# Crystals with the Heusler structure that contain germanium: calculated lattice parameter a, maximum zone-centre phonon frequency without LO shift and minimum optical phonon frequency

This table collects our SevenNet-0 results for the lattice parameter a, maximum zone-centre phonon frequency without LO shift and minimum optical phonon frequency of 10 crystals with the Heusler structure that contain germanium. We run all calculations in SevenNet 0.13.0.

| crystal | a (Å) | max. phonon at Γ, no LO shift (cm⁻¹) | min. optical phonon at Γ (cm⁻¹) |
|---|---|---|---|
| Mo2SiGe | 6.19 | 257 | -68.09 |
| MnRh2Ge | 6.09 | 215 | 74.27 |
| MnNi2Ge | 5.80 | 214 | 110.72 |
| FeCo2Ge | 5.73 | 214 | 71.75 |
| MnFe2Ge | 5.70 | 210 | 161.45 |
| ZnCo2Ge | 5.75 | 207 | 154.67 |
| ScRuGe2 | 6.32 | 195 | -79.11 |
| Ru2SiGe | 5.99 | 170 | -62.67 |
| Ir2SiGe | 6.12 | 124 | -131.18 |
| BePt2Ge | 6.08 | 104 | -181.05 |

MnFe2Ge gives the smallest lattice parameter a we find in this table, 5.70 Å, while ScRuGe2 gives the largest lattice parameter a, 6.32 Å. Crystals with a larger lattice parameter a mostly have a lower minimum optical phonon frequency. Mo2SiGe and BePt2Ge go against this tendency: Mo2SiGe has the larger lattice parameter a (6.19 Å against 6.08 Å), yet its minimum optical phonon frequency is higher, -68.09 cm⁻¹ against -181.05 cm⁻¹.

A minus sign in front of a phonon frequency in the table denotes an imaginary frequency, and an imaginary frequency means that the structure is not stable in this form.